**Table of elastic constant C12, elastic constant C11 and volume per atom for crystals of three elements**

GPAW 26.7.0 was used with PBEsol to calculate the elastic constant C12, elastic constant C11 and volume per atom of the 6 crystals of three elements tabulated below. Unlike the other columns, the mean atomic mass comes straight from the composition and involves no calculation of the crystal.

```
crystal,C12 (GPa),mean atomic mass (u),C11 (GPa),volume per atom (Å³)
SrLi2Ga2 (I4/mmm),-6.02,48.2,81,21.7
Li3SbTe4 (Pm-3m),6.55,81.6,111,25.4
NaLiS2 (P6_3/mmc),27.45,23.5,59,19.1
ZrHgS3 (R-3c),84.80,77.6,148,22.1
Ti3GaC2 (P6_3/mmc),89.15,39.6,382,12.3
ScNiP (half-Heusler),93.88,44.9,243,14.8
```

Li3SbTe4 has the largest volume per atom of all entries, at 25.4 Å³. At the other end is Ti3GaC2, with 12.3 Å³. As a rule, though not without exception, a higher mean atomic mass is accompanied by a larger volume per atom in this set. One counter-example is Ti3GaC2, whose mean atomic mass of 39.6 u is higher than the 23.5 u of NaLiS2. Even so, its volume per atom is smaller, at 12.3 Å³ compared with 19.1 Å³.